Crystals that contain titanium and their calculated phonon-limited resistivity at 300 K, basal-plane product of resistivity and mean free path and electron–phonon coupling constant

All phonon-limited resistivity at 300 K, basal-plane product of resistivity and mean free path and electron–phonon coupling constant values for the 9 crystals that contain titanium below were calculated in the unnamed code at the PBEsol level.

```
crystal,resistivity from phonons at 300 K (μΩ cm),basal-plane product of resistivity and mean free path (×10⁻¹⁶ Ω m²),electron–phonon coupling λ
TiCuAgRu (I-4m2),27,33.4,0.2
TiW2CN2 (P-6m2),22,18.7,0.1
TiTa2N3 (P-6m2),28,12.1,0.3
TiAl2Ni (P4/mmm),14,11.6,0.2
TiWC2 (P-6m2),66,10.2,1.0
HfTiCN (R3m),13,9.6,0.5
TiAgIr2 (P4/mmm),28,9.0,0.4
TiCuAg (P3m1),44,8.2,1.2
Ti2RuMo (P4/mmm),10,6.2,0.4
```

There is a general tendency for the electron–phonon coupling constant to be smaller in crystals whose basal-plane product of resistivity and mean free path is larger. This is not without exceptions. TiWC2, whose basal-plane product of resistivity and mean free path of 10.2 ×10⁻¹⁶ Ω m² is larger than that of Ti2RuMo (6.2 ×10⁻¹⁶ Ω m²), has an electron–phonon coupling constant of 1.0, which is larger than the 0.4 of Ti2RuMo. At one end of the range stands TiCuAgRu, whose basal-plane product of resistivity and mean free path of 33.4 ×10⁻¹⁶ Ω m² is the largest in the table, and at the other end Ti2RuMo, with 6.2 ×10⁻¹⁶ Ω m².